Effective hole mass and band gap of crystals of space group P3m1, as calculated

For 18 crystals of space group P3m1 we calculated the effective hole mass and band gap with PBE in GPAW 26.7.0, and the table collects the results.

```
crystal,hole mass (mₑ),band gap (eV)
KTiTlF6,2.04,3.9
AlGa5N6,0.49,1.9
SrCeO3,3.16,1.8
Mg3Cd3SeS5,0.55,1.6
Zn5CdS6,0.57,1.5
Al2InP3,0.30,1.3
Zn5CdSe2S4,0.34,1.3
MgZn2HgS4,0.46,1.0
Ti3Pt3SiGe2,0.69,0.9
Ga2BP3,0.23,0.7
Cd6SeS5,0.36,0.7
Mg3Zn3Cd2O8,0.75,0.7
Zn5Hg3S8,0.34,0.5
ZnHgSnTe3,0.25,0.5
MgZnHgTe3,0.12,0.4
Ga3AlAs4,0.09,0.4
AlBAsN,0.32,0.4
CuAuI2,0.22,0.3
```

Roughly speaking, the crystals that have the larger band gap are also the ones with the larger effective hole mass, though there are exceptions. Al2InP3 and Mg3Zn3Cd2O8 go against the trend. Al2InP3 has the larger band gap of the two (1.3 eV versus 0.7 eV), but its effective hole mass of 0.30 mₑ is smaller than the 0.75 mₑ we get for Mg3Zn3Cd2O8. The effective hole mass is largest for SrCeO3 (3.16 mₑ) and smallest for Ga3AlAs4 (0.09 mₑ).